The table lists volume per atom, density and density of states near the Fermi level for 10 crystals that contain phosphorus, all calculated with rev-vdW-DF2 in CP2K.

| crystal | volume per atom (Å³) | density (g/cm³) | DOS within 0.2 eV of the Fermi level (states/eV per atom) |
|---|---|---|---|
| WP2 (I4/mcm) | 14.726 | 9.24 | 0.567 |
| WMoP2I2 (P-6m2) | 21.678 | 7.60 | 0.881 |
| WMoP2Br2 (P-6m2) | 19.088 | 7.27 | 1.018 |
| TiRuP (P-62m) | 13.802 | 7.22 | 0.764 |
| HgRuP2 (R3m) | 21.192 | 7.12 | 0.787 |
| BaFe2P2 (I4/mmm) | 17.948 | 5.75 | 0.520 |
| InP (rock salt) | 21.370 | 5.66 | 0.561 |
| Sn4P3 (R-3m) | 24.882 | 5.41 | 0.311 |
| GaIn3Sb2P2 (R3m) | 29.703 | 5.03 | 0.048 |
| GeSnP2 (I-42d) | 23.537 | 4.47 | 0.125 |

On the whole, the crystals with a higher density of states near the Fermi level are also those with a higher density, with some exceptions. Against the trend, the density of WMoP2Br2 (7.27 g/cm³) is lower than that of WP2 (9.24 g/cm³), even though the density of states near the Fermi level of WMoP2Br2 is higher, 1.018 states/eV per atom against 0.567 states/eV per atom.